Calculated maximum atomic spin moment and formation energy of crystals that contain nickel

The table lists the calculated maximum atomic spin moment and formation energy of 12 crystals that contain nickel, obtained with PBEsol in Quantum ESPRESSO.

```
crystal               max. spin moment of an atom (μB)  formation energy (eV/atom)
HfCoNiSi2 (P4_2/mmc)                              0.20                     −0.7999
FeCoNi (Pmm2)                                     2.64                     −0.0256
Co2NiPt3 (C2/m)                                   1.95                     −0.0329
Ni3Au (Pmmm)                                      0.66                      0.0938
Fe2NiPt (P2/m)                                    2.81                     −0.0632
FeNiPdPt (Pmmm)                                   3.20                     −0.1372
Mn2Ni3Pt3 (P4mm)                                  3.39                     −0.2011
ZrHfCoNi3Si4 (P2)                                 0.51                     −0.8424
Fe2Ni2PdPt3 (Pmm2)                                3.16                     −0.1537
MnNi5PtRu (Immm)                                  3.33                     −0.0015
Fe2Ni (antifluorite)                              2.76                      0.5419
VNiPt (P4/mmm)                                    0.36                      0.2396
```

No consistent connection between maximum atomic spin moment and formation energy appears in the table. Crystals that contain iron, 5 in number, average a maximum atomic spin moment of 2.91 μB, the others 1.49 μB.